# Elastic constant C11, shear modulus and elastic constant C13 for a set of crystals that contain sulfur

This table gives the elastic constant C11, shear modulus and elastic constant C13 of 18 crystals that contain sulfur. The figures were calculated, using PET-OMat-S within UPET. A word of caution: calculations like these cannot establish that every crystal listed can be made, and some exist only on paper.

```
crystal     structure  C11 (GPa)  shear modulus (GPa)  C13 (GPa)
NiS         NiAs type        163                   18      106.8
Al3Fe3S4O4        R3m        137                   21       72.2
NiAuS2           R-3m        101                   27       70.5
AlCd2AgS4       I-42m         72                   18       50.2
GaAgHg2S4       I-42m         68                   18       46.8
Be3Cd2TeS4        R3m         79                   25       44.8
Mg3SeS2         I-4m2         79                   17       43.8
Zn2Be2SeS3       P3m1        122                   39       40.6
Mg4TeSeS2       P-4m2         70                   14       40.3
Y4CdAs4S          R3m         54                    6       39.0
Zn5SeS4           R3m        113                   33       36.6
Mg3Cd2TeS4        R3m         71                   17       34.1
Hg8SeS7          P3m1         70                   17       30.7
NaSbSeS           R3m         77                   21       23.0
Li2VS2          P-4m2         56                   15       22.2
Sn4Se3S5          R3m         72                   24       15.4
Al2TeS2        I4_1md         54                   17       13.3
NaGaS2         I4/mcm         40                   14        6.0
```

For the elastic constant C13, the extremes are NiS (106.8 GPa) and NaGaS2 (6.0 GPa), the former being the highest and the latter the lowest. As a general trend, a crystal with a higher elastic constant C13 tends to have a higher elastic constant C11 too.

Compare GaAgHg2S4 with Zn5SeS4. The elastic constant C13 is 46.8 GPa for GaAgHg2S4 and 36.6 GPa for Zn5SeS4, so GaAgHg2S4 has the higher elastic constant C13, but its elastic constant C11 is lower: 68 GPa against 113 GPa. The tendency fails too for Y4CdAs4S relative to Sn4Se3S5. The elastic constant C13 of Y4CdAs4S is higher (39.0 GPa and 15.4 GPa respectively), but its elastic constant C11 is lower (54 GPa and 72 GPa respectively). The elastic constant C13 hardly separates Zn2Be2SeS3 (40.6 GPa) from Mg4TeSeS2 (40.3 GPa). The elastic constant C11, by contrast, does: 122 GPa against 70 GPa.